I used UPET with PET-OMAD-S+D3(BJ) to calculate the shear modulus and elastic constant C12 of 10 crystals of space group R-3m, and the table lists the results.

| crystal | shear modulus (GPa) | C12 (GPa) |
|---|---|---|
| GaAlN2 | 169.90 | 151 |
| ScGaN2 | 108.72 | 147 |
| Y2Al5InN8 | 145.30 | 163 |
| Sc6AlN7 | 169.66 | 111 |
| ScInN2 | 114.33 | 131 |
| Y3Sc2N5 | 137.14 | 91 |
| YInN2 | 93.79 | 115 |
| GaInN2 | 105.73 | 154 |
| Sc6GaN7 | 145.81 | 114 |
| MgCl2 | 12.98 | 21 |

Of the crystals in the table, GaAlN2 has the highest shear modulus (169.90 GPa) and MgCl2 the lowest (12.98 GPa). Sorting the crystals by elastic constant C12 does not bring their shear moduli into any recognizable pattern. Crystals that contain aluminium, of which there are 3, average 161.62 GPa in shear modulus, while the others average 102.64 GPa. GaAlN2 and GaInN2 have nearly the same elastic constant C12 (151 GPa and 154 GPa), yet their shear moduli differ clearly: 169.90 GPa against 105.73 GPa.